Computed elastic constant C11, longitudinal speed of sound and elastic constant C13 of crystals that contain silicon

For 13 crystals that contain silicon we calculated the elastic constant C11, longitudinal speed of sound and elastic constant C13 with MACE-MPA-0+D3(BJ) in MACE, and the results are gathered in the table below. The mean atomic mass is not a result of the calculations but follows directly from the chemical formula.

```json
[
  {"crystal": "Si5PbN8 (R-3m)", "mean atomic mass (u)": 33, "C11 (GPa)": 535.7, "longitudinal speed of sound (km/s)": 9.1, "C13 (GPa)": 100.15},
  {"crystal": "Hf5SiN8 (R-3m)", "mean atomic mass (u)": 74, "C11 (GPa)": 366.8, "longitudinal speed of sound (km/s)": 5.8, "C13 (GPa)": 130.99},
  {"crystal": "Si4BiSb3O14 (R-3m)", "mean atomic mass (u)": 41, "C11 (GPa)": 349.9, "longitudinal speed of sound (km/s)": 7.3, "C13 (GPa)": 168.96},
  {"crystal": "Zr5SiN8 (R-3m)", "mean atomic mass (u)": 43, "C11 (GPa)": 317.6, "longitudinal speed of sound (km/s)": 7.0, "C13 (GPa)": 122.59},
  {"crystal": "ZrSiGePbO8 (I-4)", "mean atomic mass (u)": 44, "C11 (GPa)": 314.1, "longitudinal speed of sound (km/s)": 6.4, "C13 (GPa)": 123.35},
  {"crystal": "Sr2SiGeN4 (I-4)", "mean atomic mass (u)": 41, "C11 (GPa)": 303.7, "longitudinal speed of sound (km/s)": 6.8, "C13 (GPa)": 96.46},
  {"crystal": "Hf3Si3N8 (R3)", "mean atomic mass (u)": 52, "C11 (GPa)": 284.4, "longitudinal speed of sound (km/s)": 6.0, "C13 (GPa)": 104.12},
  {"crystal": "MgSc2SiO6 (P-6m2)", "mean atomic mass (u)": 24, "C11 (GPa)": 218.7, "longitudinal speed of sound (km/s)": 8.0, "C13 (GPa)": 122.20},
  {"crystal": "Sr3Si6N2O12 (P-3)", "mean atomic mass (u)": 28, "C11 (GPa)": 163.7, "longitudinal speed of sound (km/s)": 5.9, "C13 (GPa)": 31.58},
  {"crystal": "Zr3Si3N8 (P-6)", "mean atomic mass (u)": 34, "C11 (GPa)": 128.5, "longitudinal speed of sound (km/s)": 5.7, "C13 (GPa)": 78.55},
  {"crystal": "Si3Pb3N8 (P-6)", "mean atomic mass (u)": 58, "C11 (GPa)": 113.7, "longitudinal speed of sound (km/s)": 4.1, "C13 (GPa)": 33.63},
  {"crystal": "Cu2HgSiSe4 (I-4)", "mean atomic mass (u)": 84, "C11 (GPa)": 81.8, "longitudinal speed of sound (km/s)": 3.8, "C13 (GPa)": 57.75},
  {"crystal": "Ag2HgSiTe4 (I-42m)", "mean atomic mass (u)": 119, "C11 (GPa)": 51.4, "longitudinal speed of sound (km/s)": 3.0, "C13 (GPa)": 38.55}
]
```

Crystals with a higher elastic constant C13 mostly have a higher elastic constant C11 as well, although the trend is not strict. The tendency does not hold for ZrSiGePbO8 and Si5PbN8. Although the elastic constant C13 of ZrSiGePbO8 is higher (123.35 GPa against 100.15 GPa), its elastic constant C11 is lower than that of Si5PbN8 (314.1 GPa against 535.7 GPa). Si5PbN8 shows the highest elastic constant C11 in this set, 535.7 GPa, and Ag2HgSiTe4 the lowest, 51.4 GPa.

Calculations of this kind do not tell us whether all of these crystals can actually be made, and some of them exist only on paper.